## The density and volume per atom of crystals that contain boron

We calculated the density and volume per atom for 10 crystals that contain boron with PBE in VASP 6.6.1, and the results are listed below. The mean atomic mass in the table is not a result of the calculations. It follows directly from the chemical formula.

| crystal | structure | mean atomic mass (u) | density (g/cm³) | volume per atom (Å³) |
|---|---|---|---|---|
| Si3B4 | Fm-3m | 18 | 2.5 | 12.07 |
| BP2 | fluorite | 24 | 3.3 | 12.25 |
| BN | CsCl type | 12 | 3.3 | 6.25 |
| ZrAl3B3N | C2/m | 27 | 3.5 | 13.07 |
| B2Se | cubic Laves | 34 | 5.2 | 10.81 |
| Ga3BSb4 | P-4m2 | 88 | 5.5 | 26.81 |
| Pr2B | CdI2 type | 98 | 5.6 | 28.78 |
| Pr2B | Pnnm | 98 | 5.8 | 27.81 |
| HfB3N | R32 | 45 | 7.5 | 10.00 |
| Ta3B2N | P6mm | 96 | 11.0 | 14.51 |

As a general tendency, the volume per atom is larger where the mean atomic mass is higher. HfB3N and BP2 go against this. With 45 u, HfB3N has the higher mean atomic mass (for BP2 it is 24 u), but the volume per atom of HfB3N, 10.00 Å³, is smaller than that of BP2, 12.25 Å³. The 4 crystals that contain nitrogen have a mean volume per atom of 10.96 Å³. For the others, the mean is 19.75 Å³. The largest volume per atom belongs to Pr2B (CdI2 type) (28.78 Å³), and the smallest to BN (6.25 Å³).